Crystals that contain titanium: calculated effective hole mass, mean nearest-neighbour distance and effective electron mass

The following table summarises effective hole mass, mean nearest-neighbour distance and effective electron mass for 6 crystals that contain titanium. The values were computed in VASP at the PW91 level.

| crystal | structure | hole mass (mₑ) | mean nearest-neighbour distance (Å) | electron mass (mₑ) |
|---|---|---|---|---|
| Y2TiSnO6 | R32 | 2.9 | 2.045 | 4.3 |
| Y2TiGeO6 | R32 | 2.8 | 2.004 | 3.8 |
| Y2TiPbO6 | R32 | 5.0 | 2.048 | 2.5 |
| TiSi3O8 | P2/m | 1.6 | 1.811 | 1.1 |
| TiNiGe | half-Heusler | 0.9 | 2.455 | 0.9 |
| TiSiO4 | Cmmm | 1.9 | 1.839 | 0.8 |

For TiNiGe, a mean nearest-neighbour distance of 2.455 Å is obtained, the largest in the table. The smallest, 1.811 Å, is obtained for TiSi3O8. Within this set, the mean nearest-neighbour distance cannot be inferred from the effective electron mass, as no clear relation between them is seen.